The following table holds longitudinal speed of sound and lattice parameter a of 11 crystals of space group P-43m that contain tellurium, as computed with PBEsol in VASP 6.6.1.

| crystal | longitudinal speed of sound (km/s) | a (Å) |
|---|---|---|
| MgZn3Te4 | 3.74 | 6.1630 |
| MgBe3Te4 | 4.32 | 5.8318 |
| Hg4Te3Se | 2.80 | 6.4263 |
| CdHg3Te4 | 2.86 | 6.5122 |
| Hg4TeSe3 | 2.89 | 6.2405 |
| Mg3Ag2Te4 | 3.37 | 6.4788 |
| Cd4Te3Se | 3.30 | 6.3927 |
| Hg3PbTe4 | 2.43 | 6.6978 |
| Mg3ZnTe4 | 3.70 | 6.3493 |
| TaCu3Te4 | 3.06 | 5.8656 |
| Zn4TeS3 | 4.84 | 5.5411 |

The lattice parameter a and the longitudinal speed of sound tend to move in opposite directions: a larger lattice parameter a usually comes with a lower longitudinal speed of sound. Compare Mg3Ag2Te4 with Hg4TeSe3: the lattice parameter a of Mg3Ag2Te4 is larger (6.4788 Å against 6.2405 Å), and still its longitudinal speed of sound is higher, at 3.37 km/s against 2.89 km/s. Among these crystals, Hg3PbTe4 shows the largest lattice parameter a (6.6978 Å), while Zn4TeS3 shows the smallest (5.5411 Å). Averaged over the 4 crystals that contain mercury, the lattice parameter a is 6.4692 Å, against 6.0889 Å for the rest.